Table: band gaps of crystals of space group Pm

For 6 crystals of space group Pm, the band gaps were calculated with PBE+D3(BJ) in Quantum ESPRESSO 7.5. The results are given below. Geometries come from a prior relaxation with r2SCAN. No calculation is needed for the mean atomic mass, which is fixed by the formula.

| crystal | mean atomic mass (u) | band gap (eV) |
|---|---|---|
| Mg3Zn5O8 | 33.0 | 1.64 |
| Al6As5P | 47.3 | 1.35 |
| Al4In2As5P | 61.9 | 1.16 |
| MgHg3S4 | 94.3 | 0.25 |
| In6As5P | 91.2 | 0.00 |
| MgHg3Se4 | 117.7 | 0.00 |

Ranked by band gap, the crystals largely fall in the reverse order in mean atomic mass, but the match is not exact. One exception is MgHg3S4 compared with In6As5P. Its band gap of 0.25 eV exceeds the 0.00 eV of In6As5P, while its mean atomic mass of 94.3 u is higher than the 91.2 u of In6As5P.